In a series of MACE calculations with MACE-MPA-0, the formation energy and volume per atom were determined for 6 crystals of space group R-3m, and the table summarizes the outcome.

| crystal | formation energy (eV/atom) | volume per atom (Å³) |
|---|---|---|
| NaSbTe2 | −0.481 | 32.370 |
| CaTi4Se8 | −1.291 | 24.590 |
| K2CdSe2O6 | −1.422 | 17.159 |
| Al6Ni | −0.130 | 15.356 |
| Al2Cu3Ir3 | −0.157 | 13.832 |
| Cr7W6 | 0.051 | 13.580 |

The volume per atom and the formation energy broadly move in opposite directions, so that crystals whose volume per atom is larger usually have a lower formation energy. An exception to the trend appears when NaSbTe2 is compared with K2CdSe2O6. The volume per atom of NaSbTe2, 32.370 Å³, is larger than that of K2CdSe2O6, 17.159 Å³, and still its formation energy is higher, −0.481 eV/atom against −1.422 eV/atom. The formation energy spans a range from −1.422 eV/atom for K2CdSe2O6 up to 0.051 eV/atom for Cr7W6.